Table of crystals of two elements with product of resistivity and mean free path, density of states near the Fermi level and Drude plasma energy

For 11 crystals of two elements I calculated the product of resistivity and mean free path, density of states near the Fermi level and Drude plasma energy with r2SCAN, using the unnamed code, and collected the results in the table below. Before these calculations, the structures had been relaxed with a different method, PBEsol. Keep in mind that the mean atomic mass comes from the formula, not from the calculations.

```
crystal   structure  resistivity × mean free path (×10⁻¹⁶ Ω m²)  DOS within 0.2 eV of the Fermi level (states/eV per atom)  Drude plasma energy (eV)  mean atomic mass (u)
HfBr2      fluorite                                        11.6                                                        1.6                      3.05                 112.8
TaNi2        I4/mmm                                        13.3                                                        0.4                      4.30                  99.4
RbN2         I4/mmm                                        16.7                                                        0.6                      3.46                  37.8
Li3Si    Cu3Au type                                         8.1                                                        0.5                      7.10                  12.2
TiH2       fluorite                                        10.7                                                        0.5                      3.00                  16.6
VB2          P6/mmm                                         7.2                                                        0.4                      6.22                  24.2
In3Ag         P-6m2                                         8.8                                                        0.4                      8.91                 113.1
RbO2         I4/mmm                                        13.5                                                        1.9                      2.09                  39.2
ZnCu      CsCl type                                         7.1                                                        0.2                      9.90                  64.5
TiSi2          Fddd                                        12.1                                                        0.3                      5.37                  34.7
LaZn      CsCl type                                        11.2                                                        0.9                      5.10                 102.1
```

In this set, ZnCu has the highest Drude plasma energy, 9.90 eV, and RbO2 the lowest, 2.09 eV. There is a general tendency for the density of states near the Fermi level to be lower when the Drude plasma energy is higher, but it is a tendency, not a strict rule. Compare Li3Si with TaNi2. Although Li3Si has the higher Drude plasma energy, 7.10 eV against 4.30 eV, its density of states near the Fermi level of 0.5 states/eV per atom is higher than that of TaNi2, 0.4 states/eV per atom. Compare HfBr2 and TiH2. Their Drude plasma energy is almost equal, 3.05 eV and 3.00 eV, while the density of states near the Fermi level is 1.6 states/eV per atom for HfBr2 and 0.5 states/eV per atom for TiH2.